Elastic constant C13 and volume per atom of crystals of space group P-4m2

Here are 13 crystals of space group P-4m2, each with its elastic constant C13 and volume per atom. The numbers come from calculations with PBEsol, run in SIESTA 5.4.2.

```
crystal      C13 (GPa)  volume per atom (Å³)
ZnCdO2          127.87                13.832
YGaN2           114.51                14.641
Al2PN            97.34                14.946
InBP2            69.70                17.797
Al3CuP2Se2       62.32                21.287
Al3CuAs2Se2      56.09                22.565
AlInP2           57.91                23.096
Si3Sn            51.59                23.493
AlInAs2          49.87                25.665
Ge3Sn            39.71                26.323
Al2SbAs          45.24                26.334
SiGe2Pb          39.32                26.390
AlInBi2          31.87                35.378
```

Look down the table, and a pattern appears. A larger volume per atom generally goes with a lower elastic constant C13. AlInP2 and Al3CuAs2Se2 break the pattern. The volume per atom of AlInP2, 23.096 Å³, is larger than the 22.565 Å³ of Al3CuAs2Se2. Even so, its elastic constant C13 is higher: 57.91 GPa against 56.09 GPa. The elastic constant C13 is highest for ZnCdO2 (127.87 GPa) and lowest for AlInBi2 (31.87 GPa).